Films that contain zinc: work function and net spin moment per atom

The table below lists 8 films that contain zinc with their work function and net spin moment per atom, all calculated with LDA in CP2K. We took structures that had already been relaxed with PBEsol.

| crystal | crystal structure | film | work function (eV) | net moment per atom (μB) |
|---|---|---|---|---|
| Mn2ZnS3(001) | Immm | 21.4 Å | 3.9 | 1.5 |
| Zn2FeO3(110) | – | 9 Å, Fe at the surface | 4.0 | 0.7 |
| MgMn2ZnGe2(100) | – | 8 Å, Zn at the surface | 4.3 | 0.9 |
| Mn2ZnAl(110) | P4/mmm | 3.8 Å | 4.4 | 1.7 |
| ZnCrTe2(11-20) | R-3m | 5.9 Å | 4.5 | 1.0 |
| MnZn(110) | CsCl type | 4.2 Å | 4.6 | 1.7 |
| MnZnSe2(10-10) | P-3m1 | 13.0 Å | 5.1 | 1.2 |
| Zn2NiO3(110) | – | 9 Å, Ni at the surface | 5.7 | 0.3 |

The mean net spin moment per atom is 1.4 μB for the group of 5 crystals that contain manganese, against 0.7 μB outside that group. We see no clear link between the net spin moment per atom and the work function for these crystals.